The table below gives band gaps for 10 crystals that contain oxygen, calculated with HSE06+D3(BJ)-ATM using the unnamed code. The atomic positions and cell shapes were taken from a prior relaxation with PBEsol. The mean atomic mass in the table is not a result of the calculations. It follows directly from the formula.

| crystal | band gap (eV) | mean atomic mass (u) |
|---|---|---|
| LiBiO3 (R-3c) | 1.709 | 52.78 |
| ZnO (wurtzite) | 2.534 | 40.69 |
| Ba3In2Cl2O5 (I4/mmm) | 3.075 | 66.04 |
| TiSiO4 (I4_1md) | 3.388 | 23.32 |
| Sr2TiSnO6 (P4/mmm) | 3.450 | 43.78 |
| ScGa2InO6 (P1) | 3.921 | 39.52 |
| NaSbO3 (R-3) | 4.546 | 38.55 |
| ScAlGa2O6 (P1) | 4.894 | 30.74 |
| MgO (wurtzite) | 5.094 | 20.15 |
| ZrSiO4 (I4_1/amd) | 6.521 | 30.55 |

Across the table, a larger band gap tends to go with a lower mean atomic mass. NaSbO3 and TiSiO4 are an example where the tendency fails: the band gap of NaSbO3 is larger (4.546 eV against 3.388 eV), and still its mean atomic mass, 38.55 u, is higher than the 23.32 u found for TiSiO4. TiSiO4 (3.388 eV) and Sr2TiSnO6 (3.450 eV) are close in band gap, but their mean atomic masses differ clearly, at 23.32 u and 43.78 u.